## Minimum optical phonon frequency, lattice parameter c and minimum direct gap of crystals of space group P-3m1 that contain antimony

The table collects PBEsol results from Quantum ESPRESSO for the minimum optical phonon frequency, lattice parameter c and minimum direct gap of 7 crystals of space group P-3m1 that contain antimony.

```
crystal     min. optical phonon at Γ (cm⁻¹)  c (Å)  minimum direct gap (eV)
BaCa2Sb2                                 72   8.21                      1.4
LiSbTe2                                  73   6.95                      0.7
Mg3Sb2                                   74   7.18                      1.1
SrCa2Sb2                                 74   7.78                      1.8
SrMg2Sb2                                 75   7.74                      1.5
CaMg2Sb2                                 78   7.45                      1.4
NaLi2LaSb2                               91   7.50                      0.8
```

The data show a broad trend in which the lattice parameter c is larger where the minimum direct gap is larger. Compared with BaCa2Sb2, SrMg2Sb2 has a larger minimum direct gap (1.5 eV against 1.4 eV) but a smaller lattice parameter c (7.74 Å against 8.21 Å), contrary to the trend.

Of all crystals listed, SrCa2Sb2 shows the largest minimum direct gap, at 1.8 eV, while LiSbTe2 shows the smallest, at 0.7 eV. Separating the 3 crystals that contain calcium from the rest gives mean values of minimum direct gap of 1.5 eV and 1.0 eV, respectively.